In this experiment 11 crystals of space group R3m that contain oxygen were calculated with MACE-MPA-0 in MACE, and their longitudinal speed of sound, elastic constant C13 and elastic constant C11 are set out below.

```
crystal,longitudinal speed of sound (km/s),C13 (GPa),C11 (GPa)
CdCuO2,4.5,73.3,131
CdCoO2,5.0,83.8,155
Zn4CdO5,5.3,80.6,171
BaTiO3,5.4,30.6,231
Zn5Cd2O7,5.1,79.3,163
CaZnO2,5.6,58.5,130
AlInO3,7.2,116.7,274
Al8C4S3O,7.7,31.4,219
EuGdO2,4.1,49.3,118
Zn4CuO5,5.6,85.8,190
ZrHfCO,6.0,129.6,368
```

The longitudinal speed of sound ranges from 4.1 km/s for EuGdO2 to 7.7 km/s for Al8C4S3O. The longitudinal speed of sound and the elastic constant C11 broadly go together: crystals whose longitudinal speed of sound is higher mostly have a higher elastic constant C11. A departure from this is found for CaZnO2 and Zn5Cd2O7. Although the longitudinal speed of sound of CaZnO2 is higher (5.6 km/s versus 5.1 km/s), its elastic constant C11 is lower (130 GPa versus 163 GPa). The same holds for Al8C4S3O relative to ZrHfCO. Its longitudinal speed of sound is higher (7.7 km/s against 6.0 km/s), while its elastic constant C11 is lower (219 GPa against 368 GPa). A mean longitudinal speed of sound of 5.0 km/s is found for the 4 crystals that contain cadmium, and of 5.9 km/s for the rest.